## Net spin moment per atom and density of states near the Fermi level for a set of films that contain palladium

Each of the 7 films that contain palladium in the table was calculated with LDA using Quantum ESPRESSO, and the columns give their net spin moment per atom and density of states near the Fermi level.

| crystal | crystal structure | film | net moment per atom (μB) | DOS within 0.2 eV of the Fermi level (states/eV per atom) |
|---|---|---|---|---|
| NiPd(10-10) | R-3m | 4.6 Å | 0.58 | 1.7 |
| Ni5Pd2(100) | C2/m | 4.2 Å | 0.61 | 1.8 |
| CoNi2Pd3(100) | C2/m | 6.4 Å | 0.74 | 1.4 |
| Co3Pd4(100) | C2/m | 10.5 Å | 1.03 | 1.2 |
| MnPdGe(10-10) | P-62m | 10.0 Å | 1.13 | 0.5 |
| Co2Pd(11-20) | CdI2 type | 6.4 Å | 1.30 | 1.0 |
| Fe3CoNiPd(010) | Amm2 | 7.1 Å | 1.81 | 1.1 |

There is a general tendency in the table for the density of states near the Fermi level to be lower when the net spin moment per atom is larger. Fe3CoNiPd(010) and MnPdGe(10-10) go against this trend. Fe3CoNiPd(010) has the larger net spin moment per atom of the two (1.81 μB against 1.13 μB), yet its density of states near the Fermi level, 1.1 states/eV per atom, is higher than that of MnPdGe(10-10), 0.5 states/eV per atom. Taking the 4 crystals that contain nickel as one group and the rest as another, the mean density of states near the Fermi level comes to 1.5 states/eV per atom and 0.9 states/eV per atom.